The mean nearest-neighbour distance and Fermi velocity shown for these 6 crystals with the antifluorite structure are calculated values, obtained with revPBE in GPAW. The mean atomic mass column is read off the formula, not computed in the runs.

<table>
<tr><th>crystal</th><th>mean nearest-neighbour distance (Å)</th><th>mean Fermi velocity (×10⁵ m/s)</th><th>mean atomic mass (u)</th></tr>
<tr><td>Ti2Ni</td><td>2.546</td><td>1.8</td><td>51.48</td></tr>
<tr><td>Al2Pt</td><td>2.589</td><td>9.9</td><td>83.01</td></tr>
<tr><td>Mg2Pt</td><td>2.739</td><td>9.6</td><td>81.23</td></tr>
<tr><td>Ga2Pt</td><td>2.617</td><td>9.7</td><td>111.51</td></tr>
<tr><td>Al2W</td><td>2.659</td><td>3.7</td><td>79.27</td></tr>
<tr><td>In2Pt</td><td>2.816</td><td>10.9</td><td>141.57</td></tr>
</table>

A higher mean atomic mass generally goes with a higher Fermi velocity here, although individual crystals may not follow it. The rule does not hold for every pair. Ga2Pt has a higher mean atomic mass than Al2Pt (111.51 u against 83.01 u), yet a lower Fermi velocity (9.7 ×10⁵ m/s against 9.9 ×10⁵ m/s). No simple trend in Fermi velocity appears down the group: Al2Pt 9.9 ×10⁵ m/s, Ga2Pt 9.7 ×10⁵ m/s, In2Pt 10.9 ×10⁵ m/s.